Surface energy, mean nearest-neighbour distance and net spin moment per atom of films that contain titanium

Listed below are 10 films that contain titanium with their surface energy, mean nearest-neighbour distance and net spin moment per atom, as calculated with PBE in VASP 6.6.1.

```
crystal         crystal structure    film  surface energy (J/m²)  mean nearest-neighbour distance (Å)  net moment per atom (μB)
TiAlCo2(110)               P4/mmm   8.3 Å                  1.807                                2.460                     0.000
TiCo(110)               CsCl type   4.2 Å                  1.787                                2.385                     0.000
TiTaCoRu(110)                P4mm   4.4 Å                  2.030                                2.457                     0.000
TiCo2Sn(110)              Heusler   4.3 Å                  1.525                                2.370                     0.027
Ti3Al2Cu(001)                P2/m   6.8 Å                  1.790                                2.619                     0.066
TiWO4(100)                   Imm2   6.0 Å                  0.371                                1.858                     0.105
TiTaO4(010)                  Cmmm  13.6 Å                  0.403                                1.979                     0.121
TiVO4(010)                   Cmmm  13.2 Å                  0.214                                1.877                     0.167
CaTiBePb2(100)             P4/nmm   4.5 Å                  0.671                                2.723                     0.297
TiCoO3(0001)                  R-3   4.7 Å                  0.604                                1.866                     0.600
```

The 4 crystals that contain oxygen had a mean net spin moment per atom of 0.248 μB, the others a mean of 0.065 μB. Crystals with a larger net spin moment per atom tended to have a lower surface energy. Not every crystal followed this tendency. CaTiBePb2(100), with a net spin moment per atom of 0.297 μB, had a larger net spin moment per atom than TiWO4(100) (0.105 μB), yet its surface energy of 0.671 J/m² was higher than the 0.371 J/m² of TiWO4(100).